## Survey of bulk modulus and transverse speed of sound in crystals that contain hafnium

For 13 crystals that contain hafnium, the bulk modulus and transverse speed of sound were calculated with r2SCAN in GPAW 26.7.0. The results follow. Mean atomic mass is determined by the formula and was not calculated.

```json
[
  {"crystal": "HfIr (P4/mmm)", "bulk modulus (GPa)": 222, "mean atomic mass (u)": 185, "transverse speed of sound (km/s)": 1.99},
  {"crystal": "HfPdSn (half-Heusler)", "bulk modulus (GPa)": 136, "mean atomic mass (u)": 135, "transverse speed of sound (km/s)": 2.47},
  {"crystal": "HfCd2 (cubic Laves)", "bulk modulus (GPa)": 103, "mean atomic mass (u)": 134, "transverse speed of sound (km/s)": 2.18},
  {"crystal": "Hf2CoPd (Heusler)", "bulk modulus (GPa)": 156, "mean atomic mass (u)": 131, "transverse speed of sound (km/s)": 2.00},
  {"crystal": "HfSe2 (Pca2_1)", "bulk modulus (GPa)": 87, "mean atomic mass (u)": 112, "transverse speed of sound (km/s)": 2.24},
  {"crystal": "HfNiGe (half-Heusler)", "bulk modulus (GPa)": 159, "mean atomic mass (u)": 103, "transverse speed of sound (km/s)": 2.99},
  {"crystal": "HfZn2 (cubic Laves)", "bulk modulus (GPa)": 121, "mean atomic mass (u)": 103, "transverse speed of sound (km/s)": 2.54},
  {"crystal": "HfC (rock salt)", "bulk modulus (GPa)": 251, "mean atomic mass (u)": 95, "transverse speed of sound (km/s)": 3.96},
  {"crystal": "HfB (rock salt)", "bulk modulus (GPa)": 178, "mean atomic mass (u)": 95, "transverse speed of sound (km/s)": 2.89},
  {"crystal": "HfNiSi (half-Heusler)", "bulk modulus (GPa)": 167, "mean atomic mass (u)": 88, "transverse speed of sound (km/s)": 3.25},
  {"crystal": "HfZn3Ga3 (R-3m)", "bulk modulus (GPa)": 90, "mean atomic mass (u)": 83, "transverse speed of sound (km/s)": 2.58},
  {"crystal": "HfAl2 (cubic Laves)", "bulk modulus (GPa)": 129, "mean atomic mass (u)": 77, "transverse speed of sound (km/s)": 3.75},
  {"crystal": "HfZn3AlGa2 (C2/m)", "bulk modulus (GPa)": 90, "mean atomic mass (u)": 77, "transverse speed of sound (km/s)": 2.72}
]
```

The transverse speed of sound and the mean atomic mass broadly move in opposite directions across the table. Compare HfC and HfZn3AlGa2. The transverse speed of sound is higher for HfC (3.96 km/s) than for HfZn3AlGa2 (2.72 km/s), while the mean atomic mass is higher for HfC (95 u) than for HfZn3AlGa2 (77 u). Likewise, the transverse speed of sound of HfNiGe is higher than that of HfZn3Ga3 (2.99 km/s against 2.58 km/s), but its mean atomic mass, at 103 u, is higher than that of HfZn3Ga3 (83 u). The highest transverse speed of sound in the table belongs to HfC (3.96 km/s), the lowest to HfIr (1.99 km/s).